### Results for carbon vacancies: defect formation energy, maximum shift of a host atom and outward shift of the neighbours

Below, the defect formation energy, maximum shift of a host atom and outward shift of the neighbours are listed for 11 carbon vacancies. These values were obtained from calculations with PET-OMat-S in UPET.

```
crystal      crystal structure                                                               defect  defect formation energy (eV)  max. shift of a host atom (Å)  mean outward shift of neighbours (Å)
Nb2CN                    P-3m1  C vacancy, +2% biaxial strain in the (0001) plane, cell of 35 atoms                           1.0                           0.07                                 0.024
HfTiCN                     R3m                                          C vacancy, cell of 27 atoms                           1.5                           0.14                                 0.101
Y2CS                      R-3m                                          C vacancy, cell of 27 atoms                           0.8                           0.14                                 0.140
Si7Ge4C3                   R3m                            C vacancy (site 2 of 3), cell of 41 atoms                          -1.0                           1.26                                -1.245
SnC                   wurtzite                                          C vacancy, cell of 35 atoms                           1.9                           0.03                                -0.028
Nb2AlC                P6_3/mmc                                          C vacancy, cell of 31 atoms                           2.4                           0.04                                -0.005
Si5Ge4Sn3C4               P3m1                            C vacancy (site 1 of 4), cell of 47 atoms                          -0.1                           0.10                                -0.094
Nb2PC                 P6_3/mmc                                          C vacancy, cell of 31 atoms                           1.0                           0.06                                 0.063
Hf4C3N                    R-3m                            C vacancy (site 1 of 2), cell of 31 atoms                           2.1                           0.08                                 0.066
Si2GeC                   P-4m2   C vacancy, −1% biaxial strain in the (001) plane, cell of 31 atoms                           0.4                           0.33                                -0.222
NbC                  rock salt                                          C vacancy, cell of 53 atoms                          -1.3                           0.11                                 0.108
```

A tendency can be seen for the defect formation energy to be lower where the maximum shift of a host atom is larger. Against this tendency, the C vacancy in Si2GeC has a larger maximum shift of a host atom than the C vacancy in NbC (0.33 Å against 0.11 Å) and still a higher defect formation energy (0.4 eV against -1.3 eV).